A table of mean nearest-neighbour distance and band gap for crystals that contain phosphorus

Calculations with PBEsol+D3 in GPAW 26.7.0 supply the mean nearest-neighbour distance and band gap of 9 crystals that contain phosphorus, which the following table sets side by side. Unlike the other columns, the mean atomic mass needs no calculation beyond the formula itself.

```
crystal            mean atomic mass (u)  mean nearest-neighbour distance (Å)  band gap (eV)
Ga4As3P (Pm)                      66.83                                2.407          0.740
Ga2PN (P-4m2)                     46.11                                2.110          0.000
Al2Ga2AsP3 (Amm2)                 45.16                                2.369          1.246
Ga4PN3 (P-43m)                    43.99                                2.046          0.000
Cd2SnPbP4 (I-4)                   84.33                                2.519          0.000
BP (rock salt)                    20.89                                2.136          0.000
AlGa2As2P (Imm2)                  57.87                                2.395          1.306
Ga4SbP3 (P-43m)                   61.70                                2.413          0.415
GaInP2 (P-4m2)                    61.62                                2.416          0.985
```

The mean nearest-neighbour distance ranges from 2.046 Å for Ga4PN3 up to 2.519 Å for Cd2SnPbP4. Where the mean nearest-neighbour distance is larger, the mean atomic mass tends to be higher too. Compare GaInP2 with Ga4As3P. The mean nearest-neighbour distance is larger for GaInP2, 2.416 Å against 2.407 Å, and still the mean atomic mass of GaInP2 is lower: 61.62 u against 66.83 u. Calculations with PBEsol+D3 usually underestimate band gaps compared with measurement. Whether every one of these crystals can be made is a question such calculations leave open. Some exist only on paper.